## Crystals of space group Cm that contain oxygen: calculated density and volume per atom

We compute the density and volume per atom of 14 crystals of space group Cm that contain oxygen with PET-OMat-S, using UPET 0.3.1, and collect the results in the table below. The mean atomic mass column reflects the composition only and is not a result of the calculations.

```json
[
  {"crystal": "HfIn2WO7", "mean atomic mass (u)": 64, "density (g/cm³)": 6.8, "volume per atom (Å³)": 15.6},
  {"crystal": "Ti2BiSbO6", "mean atomic mass (u)": 52, "density (g/cm³)": 6.2, "volume per atom (Å³)": 14.0},
  {"crystal": "Ta2VMoO8", "mean atomic mass (u)": 53, "density (g/cm³)": 6.4, "volume per atom (Å³)": 13.9},
  {"crystal": "Na4SiGeO6", "mean atomic mass (u)": 24, "density (g/cm³)": 2.9, "volume per atom (Å³)": 13.9},
  {"crystal": "MgZn2Cd2CoO6", "mean atomic mass (u)": 45, "density (g/cm³)": 5.4, "volume per atom (Å³)": 13.8},
  {"crystal": "ZnCuSn2O6", "mean atomic mass (u)": 46, "density (g/cm³)": 5.6, "volume per atom (Å³)": 13.7},
  {"crystal": "MgZn2CdO4", "mean atomic mass (u)": 41, "density (g/cm³)": 5.1, "volume per atom (Å³)": 13.4},
  {"crystal": "MgVPO6", "mean atomic mass (u)": 22, "density (g/cm³)": 2.9, "volume per atom (Å³)": 12.8},
  {"crystal": "LiCo2S2O2", "mean atomic mass (u)": 32, "density (g/cm³)": 4.2, "volume per atom (Å³)": 12.4},
  {"crystal": "TiVO4", "mean atomic mass (u)": 27, "density (g/cm³)": 3.7, "volume per atom (Å³)": 12.2},
  {"crystal": "Li4VInO6", "mean atomic mass (u)": 24, "density (g/cm³)": 3.3, "volume per atom (Å³)": 12.1},
  {"crystal": "TiNbVO6", "mean atomic mass (u)": 32, "density (g/cm³)": 4.4, "volume per atom (Å³)": 12.0},
  {"crystal": "TaVAl2O8", "mean atomic mass (u)": 34, "density (g/cm³)": 4.9, "volume per atom (Å³)": 11.6},
  {"crystal": "Nb2B2SO7", "mean atomic mass (u)": 29, "density (g/cm³)": 4.6, "volume per atom (Å³)": 10.5}
]
```

A higher mean atomic mass mostly goes with a higher density in this set. The trend does not hold for LiCo2S2O2 and Nb2B2SO7. Although the mean atomic mass of LiCo2S2O2 is higher (32 u against 29 u), its density is lower (4.2 g/cm³ against 4.6 g/cm³). The lower density of LiCo2S2O2 compared with Nb2B2SO7, despite its heavier atoms, follows from the room those atoms take up: the volume per atom is 12.4 Å³ for LiCo2S2O2 and 10.5 Å³ for Nb2B2SO7. Density is mean atomic mass over volume per atom.